For 10 crystals that contain lutetium we have calculated the formation energy, density, band gap and mean nearest-neighbour distance with PBEsol, and the runs were done in VASP. The results are tabulated below.

\begin{tabular}{lrrrrr}
\hline
crystal & structure & formation energy (eV/atom) & density (g/cm³) & band gap (eV) & mean nearest-neighbour distance (Å) \\
\hline
LaLu2YO6 & Pmn2\_1 & -3.58 & 8.070 & 4.4 & 2.210 \\
LaLuO3 & Pnma & -3.58 & 8.341 & 4.2 & 2.229 \\
LaLuMgO4 & Aem2 & -3.23 & 7.526 & 4.0 & 2.068 \\
LuGaO3 & R-3c & -2.70 & 9.045 & 3.8 & 2.003 \\
Ba2LuAg3O6 & P4/mmm & -1.67 & 7.279 & 0.0 & 2.197 \\
LuNiP & half-Heusler & -0.99 & 9.047 & 0.5 & 2.508 \\
Lu2GaInSe6 & P-6m2 & -0.98 & 6.356 & 0.0 & 2.644 \\
Lu2CdPd2 & P4/mbm & -0.76 & 11.022 & 0.0 & 2.818 \\
LaLuMgGe2 & Cmmm & -0.76 & 7.036 & 0.0 & 2.783 \\
LuZnSn & half-Heusler & -0.34 & 8.969 & 0.0 & 2.784 \\
\hline
\end{tabular}

By and large, the formation energy falls as the band gap rises. Crystals whose band gap is larger tend to have a formation energy that is lower. Compare LuNiP and Ba2LuAg3O6. Although LuNiP has the larger band gap (0.5 eV, with 0.0 eV for Ba2LuAg3O6), its formation energy is higher, at −0.99 eV/atom against −1.67 eV/atom. Taking only the 5 crystals that contain oxygen gives a mean band gap of 3.3 eV. The rest of the table gives 0.1 eV.